In this section we turn to 11 crystals of space group P4/mmm, whose volume per atom, minimum optical phonon frequency and density were calculated with MACE-MPA-0 using MACE 0.3.16 and are set out in the table below.

```json
[
  {"crystal": "La2TiInO6", "volume per atom (Å³)": 13.4, "min. optical phonon at Γ (cm⁻¹)": -158, "density (g/cm³)": 6.6},
  {"crystal": "MnAl5Co2Ni2", "volume per atom (Å³)": 12.0, "min. optical phonon at Γ (cm⁻¹)": 93, "density (g/cm³)": 5.9},
  {"crystal": "TlCuPb2O5", "volume per atom (Å³)": 14.5, "min. optical phonon at Γ (cm⁻¹)": -133, "density (g/cm³)": 9.7},
  {"crystal": "Al2Rh", "volume per atom (Å³)": 16.8, "min. optical phonon at Γ (cm⁻¹)": 147, "density (g/cm³)": 5.2},
  {"crystal": "YSc2TiO6", "volume per atom (Å³)": 12.8, "min. optical phonon at Γ (cm⁻¹)": -324, "density (g/cm³)": 4.2},
  {"crystal": "TaAlCo2", "volume per atom (Å³)": 13.0, "min. optical phonon at Γ (cm⁻¹)": 105, "density (g/cm³)": 10.4},
  {"crystal": "Nd2VZnO6", "volume per atom (Å³)": 12.0, "min. optical phonon at Γ (cm⁻¹)": -122, "density (g/cm³)": 6.9},
  {"crystal": "MnFe2Ni9", "volume per atom (Å³)": 11.3, "min. optical phonon at Γ (cm⁻¹)": 109, "density (g/cm³)": 8.5},
  {"crystal": "Ba2Zr3PbO9", "volume per atom (Å³)": 15.3, "min. optical phonon at Γ (cm⁻¹)": -94, "density (g/cm³)": 6.5},
  {"crystal": "InCuPt2", "volume per atom (Å³)": 15.9, "min. optical phonon at Γ (cm⁻¹)": 89, "density (g/cm³)": 14.9},
  {"crystal": "RuSnPb2O6", "volume per atom (Å³)": 13.4, "min. optical phonon at Γ (cm⁻¹)": -88, "density (g/cm³)": 9.0}
]
```

Of the crystals listed, Al2Rh has the highest minimum optical phonon frequency, 147 cm⁻¹, and YSc2TiO6 the lowest, at -324 cm⁻¹. No clear connection between the minimum optical phonon frequency and the density can be made out in this table. In the table of phonon frequencies that follows, a negative entry stands for an imaginary frequency, and its presence indicates that the structure is not stable in the form considered here. The calculations leave open whether all of the crystals considered can be made, and a number of them exist only on paper.